Results for crystals of space group P3m1 that contain iridium: maximum atomic spin moment and c-axis Drude plasma energy

Using VASP with PBEsol, I calculated the maximum atomic spin moment and c-axis Drude plasma energy of 6 crystals of space group P3m1 that contain iridium, as listed below.

```
crystal    max. spin moment of an atom (μB)  c-axis Drude plasma energy (eV)
Co2NiIr                                1.71                              3.8
AlCoIr2                                1.05                              4.2
NiIr                                   0.15                              4.6
Al3CoNiIr                              0.13                              4.7
CoIr                                   1.58                              5.1
Co2RhIr                                1.69                              5.3
```

- The c-axis Drude plasma energy ranged from 3.8 eV for Co2NiIr up to 5.3 eV for Co2RhIr.
- The maximum atomic spin moment did not follow the c-axis Drude plasma energy in any clear way here.
- Taking only the 3 crystals that contain nickel, I got a mean c-axis Drude plasma energy of 4.4 eV. The others gave a mean of 4.9 eV.